VASP was used with r2SCAN+D3(BJ) to calculate effective hole mass, formation energy and mean nearest-neighbour distance. The calculations cover 11 crystals that contain tungsten. The table below gives the results.

```
crystal           hole mass (mₑ)  formation energy (eV/atom)  mean nearest-neighbour distance (Å)
W2MoTe3Se3 (Cm)             1.18                     -0.3835                               2.5963
W4Te3Se5 (Pm)               1.04                     -0.3987                               2.5776
W2TeSe3 (C2/m)              0.95                     -0.4652                               2.5615
W2SnSe2S4 (Cm)              0.93                     -0.5202                               2.4611
W3MoTe2Se5S (Pm)            0.98                     -0.5404                               2.5283
WMoTeSe2S (Pm)              0.99                     -0.6274                               2.4984
W3Se5S (Cm)                 0.79                     -0.6720                               2.4739
WMoSe3S (P2_1/m)            0.85                     -0.7639                               2.4627
WMoSe3S (Pm)                0.85                     -0.7663                               2.4648
WMoSeS3 (P3m1)              0.73                     -0.9188                               2.4246
WMo3S8 (Cm)                 0.70                     -1.0384                               2.3987
```

Sorting by formation energy gives a rough picture of the effective hole mass. Crystals with a higher formation energy mostly also have a larger effective hole mass. Compare W2TeSe3 with WMoTeSe2S. The formation energy is -0.4652 eV/atom for W2TeSe3 and -0.6274 eV/atom for WMoTeSe2S, so it is higher for W2TeSe3. The effective hole mass is 0.95 mₑ for W2TeSe3 and 0.99 mₑ for WMoTeSe2S, which is smaller for W2TeSe3. Of all crystals in the table, W2MoTe3Se3 has the highest formation energy, with -0.3835 eV/atom. WMo3S8 has the lowest, with -1.0384 eV/atom.